In the table, 12 crystals of two elements appear with their elastic constant C33 and bulk modulus. Each value was calculated with MACE-MPA-0 in MACE.

| crystal | C33 (GPa) | bulk modulus (GPa) |
|---|---|---|
| GeS (R3m) | 43.6 | 46 |
| Al2Ir (P-62m) | 274.5 | 183 |
| SnO2 (I4_1/amd) | 155.6 | 120 |
| Zn3N2 (I4/mmm) | 253.9 | 134 |
| HfAl3 (I4/mmm) | 227.4 | 118 |
| SnC (P6_3mc) | 228.3 | 128 |
| HfS (WC type) | 290.4 | 164 |
| NbW4 (R-3m) | 489.8 | 343 |
| CoCu (NiAs type) | 281.0 | 170 |
| CoNi2 (CdI2 type) | 386.7 | 210 |
| PdS (P4_2/m) | 183.8 | 114 |
| TlCd3 (R-3m) | 37.9 | 27 |

When the crystals were compared by bulk modulus and by elastic constant C33, a higher bulk modulus was mostly matched by a higher elastic constant C33. This did not hold for Al2Ir and HfS. Although the bulk modulus was higher for Al2Ir (183 GPa) than for HfS (164 GPa), the elastic constant C33 of Al2Ir (274.5 GPa) was lower than that of HfS (290.4 GPa).